# Crystals of space group P4/mmm that contain oxygen: density of states near the Fermi level and lattice parameter a

Listed are 6 crystals of space group P4/mmm that contain oxygen together with their density of states near the Fermi level and lattice parameter a. The values were calculated in VASP with optB86b-vdW. The mean atomic mass in the table is not a result of the calculations but follows directly from the chemical formula.

\begin{tabular}{lrrr}
\hline
crystal & mean atomic mass (u) & DOS within 0.2 eV of the Fermi level (states/eV per atom) & a (Å) \\
\hline
TiCdSeO2 & 54.25 & 0.16 & 3.8330 \\
TiCdSO2 & 44.87 & 0.14 & 3.7943 \\
Ba2GeSnO6 & 56.20 & 0.14 & 4.0648 \\
TiCdTeO2 & 63.98 & 0.24 & 3.9149 \\
SrNb2PbO6 & 57.66 & 0.32 & 4.0439 \\
Ba2GePbO6 & 65.05 & 0.35 & 4.1838 \\
\hline
\end{tabular}

Crystals with a higher density of states near the Fermi level tend, on the whole, to have a higher mean atomic mass as well. One departure from this pattern concerns TiCdSeO2 and Ba2GeSnO6. The density of states near the Fermi level of TiCdSeO2 is higher (0.16 states/eV per atom against 0.14 states/eV per atom), while its mean atomic mass is lower (54.25 u against 56.20 u). Going down the group in the series TiCdSO2 0.14 states/eV per atom, TiCdSeO2 0.16 states/eV per atom, TiCdTeO2 0.24 states/eV per atom, the density of states near the Fermi level rises at each step. The 3 crystals that contain cadmium have a mean density of states near the Fermi level of 0.18 states/eV per atom, against 0.27 states/eV per atom for the remaining entries. Whether each of these crystals can actually be synthesized is not shown by such calculations. Some are known only as hypothetical structures.